Below are the calculated distance to the site's neighbours and change in volume per atom of 9 point defects in crystals that contain lithium. The calculations used PBE as implemented in the unnamed code.

```json
[
  {"crystal": "LiTi2Ag", "crystal structure": "P4mm", "defect": "25% Hf", "mean distance to neighbours (Å)": 3.01, "change in volume (%)": 4.1},
  {"crystal": "LiGaTe2", "crystal structure": "R3m", "defect": "7.69% Hg", "mean distance to neighbours (Å)": 2.88, "change in volume (%)": 1.0},
  {"crystal": "Li2MgCdAg4", "crystal structure": "R-3m", "defect": "Al-doped, cell of 32 atoms", "mean distance to neighbours (Å)": 2.73, "change in volume (%)": -1.5},
  {"crystal": "LiSbSe2", "crystal structure": "P2_1/m", "defect": "12.5% Ge", "mean distance to neighbours (Å)": 2.72, "change in volume (%)": -3.0},
  {"crystal": "Li2MnCoP2", "crystal structure": "P-4m2", "defect": "Zn-doped, cell of 48 atoms", "mean distance to neighbours (Å)": 2.39, "change in volume (%)": 0.7},
  {"crystal": "LiInO", "crystal structure": "P4/mmm", "defect": "N-doped, cell of 24 atoms", "mean distance to neighbours (Å)": 2.21, "change in volume (%)": 1.1},
  {"crystal": "LiCrO2", "crystal structure": "C2/m", "defect": "N-doped, cell of 32 atoms", "mean distance to neighbours (Å)": 2.05, "change in volume (%)": -0.1},
  {"crystal": "Ba3LiRu2O9", "crystal structure": "P6_3/mmc", "defect": "Pt-doped, cell of 30 atoms", "mean distance to neighbours (Å)": 2.01, "change in volume (%)": 0.4},
  {"crystal": "Li4SiO4", "crystal structure": "P-1", "defect": "N-doped, cell of 36 atoms", "mean distance to neighbours (Å)": 1.74, "change in volume (%)": 1.1}
]
```

- The largest distance to the site's neighbours in the table belongs to LiTi2Ag with 25% Hf (3.01 Å), the smallest to N-doped Li4SiO4 (1.74 Å).
- The distance to the site's neighbours and the change in volume per atom vary largely independently of one another across the table.
- Averaged over the 4 crystals that contain oxygen, the distance to the site's neighbours is 2.00 Å, while the remaining crystals average 2.75 Å.